**Volume per atom, product of resistivity and mean free path and electron mean free path at 300 K of crystals that contain rhodium**

The table below lists the volume per atom, product of resistivity and mean free path and electron mean free path at 300 K of 8 crystals that contain rhodium, all calculated with r2SCAN in the unnamed code.

| crystal | volume per atom (Å³) | resistivity × mean free path (×10⁻¹⁶ Ω m²) | electron mean free path at 300 K (nm) |
|---|---|---|---|
| LaRh2 (cubic Laves) | 18.7 | 17.5 | 6.68 |
| YRh2 (cubic Laves) | 17.6 | 16.5 | 6.71 |
| Pt3Rh (Cmmm) | 14.9 | 3.7 | 3.85 |
| PtRhMo2 (Pmm2) | 14.8 | 8.5 | 8.61 |
| NbRh3 (Cu3Au type) | 14.4 | 9.6 | 13.18 |
| Rh2P (antifluorite) | 13.9 | 9.7 | 24.82 |
| Al2RhIr (Heusler) | 13.3 | 17.7 | 61.28 |
| NbNi2Rh (P4/mmm) | 12.9 | 34.1 | 54.10 |

Most of the time, the crystals whose volume per atom is larger are the ones whose electron mean free path at 300 K is shorter. This does not hold for LaRh2 and Pt3Rh, though: the volume per atom of LaRh2 is larger (18.7 Å³ compared with 14.9 Å³), yet its electron mean free path at 300 K is longer than that of Pt3Rh (6.68 nm compared with 3.85 nm). The volume per atom ranges from 12.9 Å³ for NbNi2Rh up to 18.7 Å³ for LaRh2.